Calculated refractive index at 589 nm and median optical transition energy for 10 crystals that contain oxygen (r2SCAN (shifted to the G0W0@r2SCAN gap), VASP).

```json
[
  {"crystal": "Li8GeSnO8 (Amm2)", "refractive index at 589 nm": 1.6, "median optical transition energy (eV)": 12.695},
  {"crystal": "CaWO4 (I4_1/a)", "refractive index at 589 nm": 2.0, "median optical transition energy (eV)": 10.909},
  {"crystal": "LaScAl2O6 (P-3m1)", "refractive index at 589 nm": 1.9, "median optical transition energy (eV)": 11.335},
  {"crystal": "Ba2ZrHfO6 (P4/mmm)", "refractive index at 589 nm": 2.0, "median optical transition energy (eV)": 10.574},
  {"crystal": "PbZrO3 (cubic perovskite)", "refractive index at 589 nm": 2.6, "median optical transition energy (eV)": 6.624},
  {"crystal": "Mn3TeO6 (R-3)", "refractive index at 589 nm": 2.0, "median optical transition energy (eV)": 10.398},
  {"crystal": "Li3NbO4 (I-43m)", "refractive index at 589 nm": 1.9, "median optical transition energy (eV)": 11.082},
  {"crystal": "SnPbO3 (cubic perovskite)", "refractive index at 589 nm": 2.3, "median optical transition energy (eV)": 7.559},
  {"crystal": "SrBi2O6 (P-31m)", "refractive index at 589 nm": 2.0, "median optical transition energy (eV)": 9.004},
  {"crystal": "W3MoO12 (I4mm)", "refractive index at 589 nm": 3.0, "median optical transition energy (eV)": 5.368}
]
```

Range of median optical transition energy: from 5.368 eV for W3MoO12 up to 12.695 eV for Li8GeSnO8. There is a general tendency here for a higher median optical transition energy to go with a lower refractive index at 589 nm.